Calculations with PBE, performed in CP2K, provide the band gaps of the 10 crystals of space group Pmm2 that contain oxygen shown below. Structural relaxation preceded the calculations and was carried out with PBEsol. The mean atomic mass is not a calculated result but follows directly from the chemical formula.

| crystal | mean atomic mass (u) | band gap (eV) |
|---|---|---|
| TaNb2GeO8 | 47.28 | 0.000 |
| Sr2NbSbO6 | 48.59 | 0.000 |
| WGeO5 | 48.07 | 0.306 |
| Ca2NbBiO6 | 47.80 | 1.436 |
| HfTi2GeO8 | 39.57 | 1.987 |
| ZrTi2Pb3O9 | 63.50 | 2.112 |
| KLiTa2O6 | 50.39 | 2.174 |
| ZrTiPb2O6 | 64.95 | 2.222 |
| KHf2BiO6 | 70.11 | 3.282 |
| KLuHf2O6 | 66.70 | 3.882 |

For the 3 crystals that contain potassium, the mean band gap comes to 3.113 eV, whereas the other crystals average 1.152 eV. In most cases, a crystal with a larger band gap than another also has the higher mean atomic mass of the two. The tendency does not hold for HfTi2GeO8 and Sr2NbSbO6: HfTi2GeO8 has the larger band gap of the two, 1.987 eV against 0.000 eV, but its mean atomic mass, 39.57 u, is lower than that of Sr2NbSbO6, 48.59 u. Whether every one of these crystals can actually be made is not settled by such calculations. Some are known only on paper.